The table below gives the elastic constant C44, minimum optical phonon frequency and elastic constant C13 for 8 crystals that contain sodium. All numbers come from SevenNet-l3i5 calculations run in SevenNet.

| crystal | C44 (GPa) | min. optical phonon at Γ (cm⁻¹) | C13 (GPa) |
|---|---|---|---|
| NaYGe2O6 (P4/mmm) | 107.4 | 58 | 123.7 |
| NaLi2F3 (I4/mmm) | 31.8 | 56 | 31.9 |
| NaLaTa2O6 (P4/mmm) | 31.1 | 28 | 99.9 |
| NaNb4O5F (P4/mmm) | 24.1 | -91 | 64.8 |
| NaNb2AgO6 (R3) | 18.9 | 62 | 67.8 |
| NaEuZn2 (P4/mmm) | 14.0 | 67 | 14.9 |
| Na2PbO2 (I4/mmm) | 11.1 | -101 | 11.2 |
| NaEuTl2 (P4/mmm) | 10.1 | 37 | 17.9 |

- In most cases, a higher elastic constant C44 goes with a higher elastic constant C13.
- Comparing NaLi2F3 and NaNb2AgO6 shows an exception. The elastic constant C44 is higher for NaLi2F3 (31.8 GPa) than for NaNb2AgO6 (18.9 GPa). The elastic constant C13, however, is lower for NaLi2F3 (31.9 GPa) than for NaNb2AgO6 (67.8 GPa).
- NaYGe2O6 has an elastic constant C13 of 123.7 GPa. This is the highest elastic constant C13 in the table. Na2PbO2 has the lowest elastic constant C13, at 11.2 GPa.
- I split the table into two groups. The 5 crystals that contain oxygen have a mean elastic constant C13 of 73.5 GPa. For the rest, the mean is 21.6 GPa.

Some frequencies in the table are given as negative numbers. These negative values represent imaginary frequencies. A structure with an imaginary frequency is not stable in this form.